## Computed change in volume per atom and distance to the site's neighbours of point defects in crystals that contain tin

Using SIESTA 5.4.2 at the optB88-vdW level, we obtain the change in volume per atom and distance to the site's neighbours of 9 point defects in crystals that contain tin, listed in the table.

| crystal | crystal structure | defect | change in volume (%) | mean distance to neighbours (Å) |
|---|---|---|---|---|
| SnS2 | P6_3mc | 25% Hf | -1.2 | 2.58 |
| IrSn2 | fluorite | 12.5% Ge | -2.2 | 2.71 |
| SiGe2Sn | R3m | 25% B | -5.2 | 2.25 |
| TiSnSe4 | P3m1 | Sb-doped, cell of 24 atoms | -0.1 | 2.89 |
| CuAg2Sn | P2_1/m | 12.5% Pb, −1.2% biaxial strain in the (001) plane | 6.1 | 3.10 |
| CuAu2Sn3 | P-3m1 | 16.7% Sb | 0.8 | 2.88 |
| Sn4Se3S5 | P3m1 | 8.33% Bi | 0.6 | 2.89 |
| SnPbO2 | Imma | 25% Al | -3.7 | 1.88 |
| Sn2Se3S | P2_1/m | 25% In | -3.3 | 2.77 |

Sorting by distance to the site's neighbours, we find that the change in volume per atom mostly rises along with it. Sn2Se3S with 25% In departs from this tendency. Its distance to the site's neighbours is larger than that of SnS2 with 25% Hf (2.77 Å against 2.58 Å), but its change in volume per atom is smaller (-3.3 % against -1.2 %).